This table holds calculated effective electron mass and formation energy for 9 crystals of space group R3m. The calculations used LDA and were run in the unnamed plane-wave code.

```json
[
  {"crystal": "BaSrZr2O6", "electron mass (mₑ)": 0.57, "formation energy (eV/atom)": -3.6259},
  {"crystal": "AlInCdO4", "electron mass (mₑ)": 0.24, "formation energy (eV/atom)": -2.1768},
  {"crystal": "Ti2AlPt2P", "electron mass (mₑ)": 0.51, "formation energy (eV/atom)": -0.9262},
  {"crystal": "Mg3Zn5Te6Se2", "electron mass (mₑ)": 0.16, "formation energy (eV/atom)": -0.6118},
  {"crystal": "Mg3Cd5Te6Se2", "electron mass (mₑ)": 0.12, "formation energy (eV/atom)": -0.5920},
  {"crystal": "Al5As3P2", "electron mass (mₑ)": 0.31, "formation energy (eV/atom)": -0.5194},
  {"crystal": "ZnCd3TeSe3", "electron mass (mₑ)": 0.05, "formation energy (eV/atom)": -0.5031},
  {"crystal": "ZnCd3Te3Se", "electron mass (mₑ)": 0.05, "formation energy (eV/atom)": -0.4023},
  {"crystal": "Be2Cd2HgTe5", "electron mass (mₑ)": 0.07, "formation energy (eV/atom)": -0.2274}
]
```

The mean effective electron mass is 0.09 mₑ for crystals that contain tellurium, of which there are 5. For the rest it is 0.41 mₑ. The formation energy and the effective electron mass tend to move in opposite directions in this table. An exception: Al5As3P2 has a higher formation energy than Mg3Zn5Te6Se2 (-0.5194 eV/atom against -0.6118 eV/atom), yet its effective electron mass of 0.31 mₑ is larger than the 0.16 mₑ of Mg3Zn5Te6Se2.